**Crystals that contain lead, computed degree of spin polarisation near the Fermi level, mean nearest-neighbour distance and maximum atomic spin moment**

Listed here are 10 crystals that contain lead together with their degree of spin polarisation near the Fermi level, mean nearest-neighbour distance and maximum atomic spin moment, each calculated with PBEsol in VASP. The calculations say nothing about whether all of these crystals can be made. Some of them have not been made and exist only as proposals.

| crystal | degree of spin polarisation (%) | mean nearest-neighbour distance (Å) | max. spin moment of an atom (μB) |
|---|---|---|---|
| MnHg2Pb2 (Fmmm) | 16.66 | 2.74 | 3.0 |
| FePb2N2 (I4/mmm) | 24.58 | 2.02 | 2.8 |
| FeCoPb2O6 (Fm-3m) | 14.49 | 2.06 | 2.7 |
| NbCrPb (P-62m) | 14.89 | 2.80 | 2.5 |
| Fe2RuPb (Heusler) | 48.94 | 2.66 | 2.2 |
| Co2Pt2GePb (P-6m2) | 52.21 | 2.52 | 1.4 |
| ZrTi2PbO6 (P4/mmm) | 33.93 | 2.08 | 0.6 |
| CuWPb2O6 (I4/m) | 43.79 | 2.08 | 0.5 |
| YRu3Pb2 (P6/mmm) | 10.63 | 2.79 | 0.2 |
| MoPbSeO3 (Amm2) | 13.49 | 2.09 | 0.1 |

The largest maximum atomic spin moment in the table belongs to MnHg2Pb2, at 3.0 μB. The smallest belongs to MoPbSeO3, at 0.1 μB. Comparing the maximum atomic spin moment with the degree of spin polarisation near the Fermi level across the table reveals no clear pattern. Taking the 3 crystals that contain iron as a group gives a mean maximum atomic spin moment of 2.6 μB, compared with 1.2 μB for the rest of the table.